### Results for crystals of two elements: maximum atomic spin moments

The table lists the maximum atomic spin moments of 13 crystals of two elements, calculated with HSEsol in VASP. Structure relaxation was done earlier, with rev-vdW-DF2. The mean atomic mass is not a calculated result. It follows from the formula.

```
crystal,structure,mean atomic mass (u),max. spin moment of an atom (μB)
NiI2,CdI2 type,104.2,1.465
FeI2,CdI2 type,103.2,3.567
MnI2,CdI2 type,102.9,4.519
NiBr3,R-3,74.6,1.245
CrBr3,R-3,72.9,3.114
FeBr2,CdI2 type,71.9,3.628
MnBr2,C2/m,71.6,4.534
FeSe,rock salt,67.4,3.648
CoCl2,CdI2 type,43.3,2.657
NiCl2,CdI2 type,43.2,1.617
FeCl2,C2/m,42.2,3.634
MnCl2,R-3m,41.9,4.554
TiCl3,R-3,38.6,0.910
```

Across the table the maximum atomic spin moment ranges from 0.910 μB for TiCl3 to 4.554 μB for MnCl2. No clear trend connects the mean atomic mass with the maximum atomic spin moment here. Crystals that contain nickel (3 of them) average 1.442 μB in maximum atomic spin moment, compared with 3.477 μB for the remaining entries.